**Table of formation energy, band gap, density and mean nearest-neighbour distance for crystals that contain bromine**

The table lists the formation energy, band gap, density and mean nearest-neighbour distance of 9 crystals that contain bromine, calculated with SCAN in VASP.

| crystal | structure | formation energy (eV/atom) | band gap (eV) | density (g/cm³) | mean nearest-neighbour distance (Å) |
|---|---|---|---|---|---|
| K2IBrO6 | R3m | -0.9553 | 3.285 | 3.729 | 1.98 |
| Mg4AsBr5 | P-62m | -1.4274 | 2.399 | 3.323 | 2.59 |
| Cs2Pb2IBr5 | I4/mmm | -1.5102 | 1.743 | 4.709 | 3.22 |
| Cs2Pb2I5Br | I4/mmm | -1.3157 | 1.559 | 4.771 | 3.34 |
| K2PtI3Br | Amm2 | -1.2200 | 1.482 | 4.417 | 2.79 |
| CsGeI2Br | P4/mmm | -1.1411 | 0.516 | 4.554 | 3.11 |
| Mg2SnPBr3 | P4/mmm | -0.9691 | 0.000 | 4.076 | 2.80 |
| CaMgSnPBr3 | Pmmm | -1.2387 | 0.000 | 3.908 | 2.85 |
| K2PbPBr | Cmmm | -0.7111 | 0.000 | 3.736 | 2.98 |

The density is highest for Cs2Pb2I5Br (4.771 g/cm³) and lowest for Mg4AsBr5 (3.323 g/cm³). The mean nearest-neighbour distance and the density tend to rise together: a larger mean nearest-neighbour distance usually goes with a higher density. Compare K2PbPBr and K2PtI3Br: the mean nearest-neighbour distance is 2.98 Å for K2PbPBr and 2.79 Å for K2PtI3Br, while the density is 3.736 g/cm³ and 4.417 g/cm³. So the crystal with the larger mean nearest-neighbour distance here has the lower density. Splitting the table gives a mean density of 4.678 g/cm³ for the 3 crystals that contain caesium and 3.865 g/cm³ for all others.

Whether each of these crystals can be made is not shown by such calculations. Some exist only on paper.